For 9 crystals that contain hafnium, the mean nearest-neighbour distances were calculated with PBE+D3(BJ) in GPAW. The values are given below. The mean atomic mass requires no calculation beyond the formula.

| crystal | mean atomic mass (u) | mean nearest-neighbour distance (Å) |
|---|---|---|
| HfTi3N4Cl4 (Cmm2) | 43.3 | 2.160 |
| Zr2HfSeS5 (P3m1) | 66.7 | 2.563 |
| ZrHfSe2S2 (C2/m) | 82.0 | 2.591 |
| Hf3SnSe3S5 (Cm) | 87.6 | 2.576 |
| Hf2WMoSe8 (Pmm2) | 105.7 | 2.576 |
| Hf5Se8S2 (P3m1) | 105.9 | 2.635 |
| Hf3SnSe8 (P-3m1) | 107.2 | 2.680 |
| HfTaSe4 (P2/m) | 112.6 | 2.614 |
| Hf3Te2Se3S (Cm) | 117.7 | 2.656 |

The mean nearest-neighbour distance of Hf3SnSe8, 2.680 Å, is the largest mean nearest-neighbour distance in the table. At the other end stands HfTi3N4Cl4 with 2.160 Å. Crystals with a higher mean atomic mass mostly have a larger mean nearest-neighbour distance as well. Hf2WMoSe8 and ZrHfSe2S2 run against this. Hf2WMoSe8 has the higher mean atomic mass (105.7 u against 82.0 u), but its mean nearest-neighbour distance, 2.576 Å, is smaller than the 2.591 Å of ZrHfSe2S2.